The table below lists minimum direct gap, electron affinity and ionisation energy for 9 films that contain chlorine, all calculated with LDA in GPAW 26.7.0. Relaxed structures served as input, obtained beforehand with PBE.

| crystal | crystal structure | film | minimum direct gap (eV) | electron affinity (eV) | ionisation energy (eV) |
|---|---|---|---|---|---|
| Cd2AsCl(11-20) | P3m1 | 9.0 Å | 0.6 | 4.76 | 5.4 |
| Rb5H4Cl(001) | I4/mmm | 12.4 Å | 2.5 | 1.26 | 3.8 |
| Rb2TiCl6(111) | Fm-3m | 11.8 Å | 2.2 | 4.78 | 6.9 |
| RbLaCl4(11-20) | R-3m | 10.2 Å | 3.9 | 3.20 | 7.0 |
| CuCl(11-20) | wurtzite | 7.7 Å | 1.4 | 4.05 | 5.4 |
| BiSeCl(010) | Pnma | 4.2 Å | 2.3 | 3.86 | 6.1 |
| BaCl2(111) | fluorite | 12.8 Å | 5.1 | 2.30 | 7.3 |
| KNaCl2(11-20) | R-3m | 6.4 Å | 3.9 | 2.08 | 6.0 |
| BaClF(100) | P4/nmm | 11.1 Å | 4.9 | 1.45 | 6.4 |

A larger electron affinity goes, on the whole, with a smaller minimum direct gap. Against the trend, BaCl2(111) combines a larger electron affinity than Rb5H4Cl(001) (2.30 eV versus 1.26 eV) with a larger minimum direct gap (5.1 eV versus 2.5 eV). Between Rb5H4Cl(001), at 1.26 eV, and Rb2TiCl6(111), at 4.78 eV, lie all other electron affinities of the table.